Summary of volume per atom and density for crystals that contain silicon

Listed below are 8 crystals that contain silicon together with their volume per atom and density. These values were obtained from PBE calculations in VASP. The mean atomic mass is included for reference. It is determined by the formula, not by the calculations.

```
crystal              volume per atom (Å³)  density (g/cm³)  mean atomic mass (u)
HfSi4C5 (Cm)                         11.5             5.07                    35
LuYSi2O7 (C2/m)                      13.0             5.02                    39
Mo2Si3Ge (P4mm)                      14.0             6.88                    58
WMoSi4 (Cmme)                        13.6             7.96                    65
SiSn (Pmm2)                          27.6             4.42                    73
ZrHfTi3W3Si8 (Pmm2)                  15.7             7.85                    74
PdPt2IrSi4 (Pm)                      15.0            11.06                   100
Ta2SiGe3 (Amm2)                      16.0            10.49                   101
```

The highest density in the table belongs to PdPt2IrSi4 (11.06 g/cm³). The lowest belongs to SiSn (4.42 g/cm³). In general, crystals with a higher density also have a higher mean atomic mass, although the relation is not strict. One exception is HfSi4C5, compared with SiSn. Although the density of HfSi4C5 is higher (5.07 g/cm³ against 4.42 g/cm³), its mean atomic mass (35 u) is lower than that of SiSn (73 u). Density is mean atomic mass over volume per atom, so SiSn can be less dense than HfSi4C5 while having heavier atoms. Its volume per atom of 27.6 Å³, against 11.5 Å³ for HfSi4C5, explains the difference.